For 9 scandium vacancies, I calculated the outward shift of the neighbours and defect formation energy with PBEsol in VASP. The results are in the table below.

```
crystal    crystal structure                                       defect  mean outward shift of neighbours (Å)  defect formation energy (eV)
ScAlIn2O6              P-6m2                 Sc vacancy, cell of 39 atoms                                  0.07                         13.42
Sc2Sn2O7               Fd-3m                 Sc vacancy, cell of 43 atoms                                  0.22                         13.07
ScAl2N3                 P3m1                 Sc vacancy, cell of 23 atoms                                  0.16                          9.39
Sc3GaInN5                 Cm   Sc vacancy (site 3 of 3), cell of 29 atoms                                  0.14                          9.24
Sc3Al2N5                R-3m   Sc vacancy (site 2 of 2), cell of 39 atoms                                  0.08                          9.23
ScAlN2                P4/mmm                 Sc vacancy, cell of 31 atoms                                  0.04                          9.19
ScAlIn2N4               C2/m                 Sc vacancy, cell of 31 atoms                                  0.14                          8.76
Sc5Si3              P6_3/mcm  Sc vacancy (15-fold site), cell of 31 atoms                                  0.01                          2.31
ScPd3             Cu3Au type                 Sc vacancy, cell of 31 atoms                                 −0.03                          1.87
```

The highest defect formation energy belongs to the Sc vacancy in ScAlIn2O6 (13.42 eV), and the lowest defect formation energy to the Sc vacancy in ScPd3 (1.87 eV). There is a general tendency for the defect formation energy to be higher where the outward shift of the neighbours is larger. For the Sc vacancy in Sc3GaInN5 and the Sc vacancy in ScAlIn2O6 the tendency is reversed. The outward shift of the neighbours is 0.14 Å for the Sc vacancy in Sc3GaInN5 and 0.07 Å for the Sc vacancy in ScAlIn2O6, while the defect formation energy is 9.24 eV and 13.42 eV, so that the defect formation energy of the Sc vacancy in Sc3GaInN5 is lower despite its larger outward shift of the neighbours. For clarity, the defects carry no charge, and the energies assume that atoms are exchanged with the pure elements.